### Crystals of two elements: formation energy, density of states near the Fermi level, Fermi velocity and volume per atom

Calculations with AM05 in Quantum ESPRESSO provided the formation energy, density of states near the Fermi level, Fermi velocity and volume per atom of 12 crystals of two elements, which are summarized in the table below.

| crystal | structure | formation energy (eV/atom) | DOS within 0.2 eV of the Fermi level (states/eV per atom) | mean Fermi velocity (×10⁵ m/s) | volume per atom (Å³) |
|---|---|---|---|---|---|
| GePb3 | P-4m2 | 0.30 | 0.277 | 6.5 | 36.532 |
| Ir2Sb | antifluorite | 0.23 | 0.322 | 10.0 | 17.882 |
| ZnAl3 | Cu3Au type | 0.02 | 0.360 | 14.5 | 15.634 |
| Al3Ni | R-3m | -0.22 | 0.287 | 7.2 | 14.120 |
| ZnAu | CsCl type | -0.22 | 0.237 | 14.6 | 15.207 |
| Al3Rh | R-3m | -0.40 | 0.450 | 6.0 | 15.005 |
| TiGe | NiAs type | -0.45 | 0.490 | 3.2 | 17.311 |
| VC | rock salt | -0.53 | 0.534 | 4.9 | 8.694 |
| TaC | rock salt | -0.67 | 0.311 | 9.7 | 10.921 |
| Hf2N | CdI2 type | -1.31 | 0.810 | 3.0 | 15.204 |
| Ti2N | CdI2 type | -1.37 | 1.082 | 2.1 | 12.095 |
| HfN | rock salt | -1.84 | 0.302 | 10.9 | 11.386 |

- There is a general tendency for the density of states near the Fermi level to be lower in crystals whose Fermi velocity is higher.
- Against this trend, ZnAl3 has a higher Fermi velocity than GePb3 (14.5 ×10⁵ m/s versus 6.5 ×10⁵ m/s), and still the density of states near the Fermi level of ZnAl3 is higher: 0.360 states/eV per atom against 0.277 states/eV per atom.
- At the upper end of the Fermi velocity column stands ZnAu with 14.6 ×10⁵ m/s. At the lower end stands Ti2N with 2.1 ×10⁵ m/s.